# The band gaps of crystals of space group P-4m2 that contain sulfur from calculation

For 15 crystals of space group P-4m2 that contain sulfur, the band gaps listed in the table are results of calculations carried out with GPAW at the LDA level. Before these calculations, all structures were relaxed using PBEsol. Unlike the other entries, the mean atomic mass is taken from the formula rather than from the calculations. Band gaps calculated with LDA are usually smaller than measured ones.

| crystal | mean atomic mass (u) | band gap (eV) |
|---|---|---|
| ZnBeS2 | 34.6 | 3.02 |
| TiSnS4 | 49.1 | 0.00 |
| Zn2SeS | 60.4 | 1.48 |
| BeCuS2 | 34.2 | 0.00 |
| Be2SeS | 32.3 | 3.48 |
| HfTiS4 | 59.1 | 0.16 |
| YTaS4 | 66.3 | 0.00 |
| Zn4Se3S | 66.3 | 1.31 |
| ZrHf3S8 | 73.6 | 0.49 |
| Cd4Se3S | 89.8 | 0.45 |
| Hg2TeS | 140.2 | 0.00 |
| BeSnS2 | 48.0 | 0.00 |
| CuAsS2 | 50.6 | 0.00 |
| ZrHf2NbS8 | 66.5 | 0.00 |
| Cd2SeS | 84.0 | 0.57 |

With almost matching mean atomic masses of 34.6 u and 34.2 u, ZnBeS2 and BeCuS2 nonetheless differ distinctly in band gap (3.02 eV versus 0.00 eV). Knowing the mean atomic mass of a crystal in this set says little about its band gap, since the two vary without any evident pattern.